This section looks at 11 point defects in crystals that contain nitrogen. For each of them, the outward shift of the neighbours, defect formation energy and maximum shift of a host atom were calculated with LDA, using Quantum ESPRESSO.

```
crystal  crystal structure                                                                    defect  mean outward shift of neighbours (Å)  defect formation energy (eV)  max. shift of a host atom (Å)
SrZrN2                R-3m                                              Zr vacancy, cell of 27 atoms                                 0.306                        11.480                          0.316
GaAl3N4               P3m1                                Al vacancy (site 1 of 3), cell of 31 atoms                                 0.207                         9.939                          0.224
GaIn2N3               C2/m  Ga vacancy, +2.25% biaxial strain in the (10-10) plane, cell of 23 atoms                                 0.163                         5.095                          0.211
Y2Sc3N5               R-3m                                Sc vacancy (site 1 of 2), cell of 29 atoms                                 0.171                        10.300                          0.174
YScInN3               P3m1                                               Y vacancy, cell of 23 atoms                                 0.136                         8.921                          0.164
MoN               P6_3/mmc                                Mo vacancy (site 1 of 2), cell of 31 atoms                                 0.029                         0.034                          0.162
Ga4P3N                Amm2                          Ga-on-P antisite (site 1 of 2), cell of 32 atoms                                 0.050                         2.581                          0.114
Ti2CN                 R-3m                                               C vacancy, cell of 27 atoms                                 0.102                         0.819                          0.105
CrN              rock salt                                               N vacancy, cell of 31 atoms                                -0.070                        -0.207                          0.084
ZrTiN2              P4/mmm                                       Zr-on-Ti antisite, cell of 32 atoms                                 0.054                        -0.243                          0.055
Ti4CN3                Pmmm                                         N-on-C antisite, cell of 32 atoms                                 0.013                        -2.398                          0.015
```

On the whole, the defect formation energy tends to be higher where the outward shift of the neighbours is larger. An exception is the Zr-on-Ti antisite in ZrTiN2: its outward shift of the neighbours is larger than that of the Mo vacancy in MoN (0.054 Å against 0.029 Å), yet its defect formation energy is lower (-0.243 eV against 0.034 eV). Looking at the outward shift of the neighbours, the two ends of the range are the Zr vacancy in SrZrN2 with 0.306 Å and the N vacancy in CrN with -0.070 Å.